Data set: defect formation energy and density of states near the Fermi level of point defects in crystals that contain gold

The data set covers 13 point defects in crystals that contain gold. For each of them the defect formation energy and density of states near the Fermi level were calculated in VASP with r2SCAN, and the results are listed in the table.

| crystal | crystal structure | defect | defect formation energy (eV) | DOS within 0.4 eV of the Fermi level (states/eV per atom) |
|---|---|---|---|---|
| LaCuAuGe2 | I-4m2 | Au-on-La antisite, cell of 25 atoms | 4.7 | 0.31 |
| BaAu5 | P6/mmm | C interstitial, cell of 37 atoms | 3.6 | 0.35 |
| BaAu2 | P6/mmm | Ba vacancy, cell of 35 atoms | 3.5 | 0.26 |
| LuInAu2 | Heusler | Lu vacancy, cell of 31 atoms | 2.8 | 0.38 |
| AuSn4 | C2/c | Sn interstitial, cell of 31 atoms | 1.7 | 0.40 |
| CuAu5Sn6 | R-3 | N interstitial, cell of 25 atoms | 1.7 | 0.35 |
| AuO | C2/c | Au vacancy (next to 4 O), cell of 31 atoms | 1.6 | 0.30 |
| Li2AuGe | F-43m | Au-on-Li antisite (next to 4 Ge and 4 Li), cell of 32 atoms | 1.2 | 0.22 |
| Th3Au4 | R-3 | Au interstitial, cell of 29 atoms | 0.9 | 0.76 |
| Ti3Au | Pm-3n | Ti-on-Au antisite, cell of 32 atoms | 0.8 | 1.16 |
| CuAu3 | Cu3Au type | Au vacancy, cell of 31 atoms | 0.6 | 0.26 |
| Sr2AlGa3Au4 | P-4m2 | Ga-on-Au antisite (site 1 of 3), cell of 30 atoms | 0.2 | 0.41 |
| In2Ag3Au3 | Pmm2 | Ag-on-Au antisite (next to 6 Ag and 6 Au), cell of 32 atoms | 0.0 | 0.28 |

The density of states near the Fermi level is highest for the Ti-on-Au antisite in Ti3Au, with 1.16 states/eV per atom, and lowest for the Au-on-Li antisite in Li2AuGe, with 0.22 states/eV per atom. The defect formation energies do not follow the densities of states near the Fermi level in any clear way across this set. The energies listed for the defects assume that the defects are neutral and that atoms are exchanged with the pure elements.